# Calculated mean nearest-neighbour distance, shear modulus, elastic constant C11 and formation energy of crystals of space group P4/mmm

This table holds calculated mean nearest-neighbour distance, shear modulus, elastic constant C11 and formation energy for 10 crystals of space group P4/mmm. The calculations used MACE-MPA-0 as implemented in MACE.

| crystal | mean nearest-neighbour distance (Å) | shear modulus (GPa) | C11 (GPa) | formation energy (eV/atom) |
|---|---|---|---|---|
| NbGaCo2 | 2.54 | 69.4 | 253 | -0.24 |
| Al5Co | 2.64 | 37.8 | 162 | -0.19 |
| TiNiSi2 | 2.56 | 65.4 | 247 | -0.54 |
| Ba3ZrSn2O9 | 2.27 | 82.4 | 254 | -2.68 |
| Ca2SnPbO6 | 2.23 | 66.0 | 226 | -1.91 |
| K3Ta2NbO9 | 2.18 | 108.8 | 362 | -2.74 |
| V6PdPt | 2.62 | 59.4 | 288 | -0.19 |
| CuPbO2 | 2.16 | 37.2 | 190 | -0.86 |
| FeAuIr6 | 2.69 | 140.9 | 452 | 0.17 |
| Ta3Cr5 | 2.60 | 83.2 | 418 | 0.02 |

FeAuIr6 has the highest elastic constant C11 in the table (452 GPa), and Al5Co has the lowest elastic constant C11 (162 GPa). A higher elastic constant C11 mostly goes with a higher shear modulus in this table. One case against the trend: for V6PdPt the elastic constant C11 is 288 GPa and the shear modulus is 59.4 GPa, for NbGaCo2 the elastic constant C11 is 253 GPa and the shear modulus is 69.4 GPa. The higher elastic constant C11 here comes with the lower shear modulus.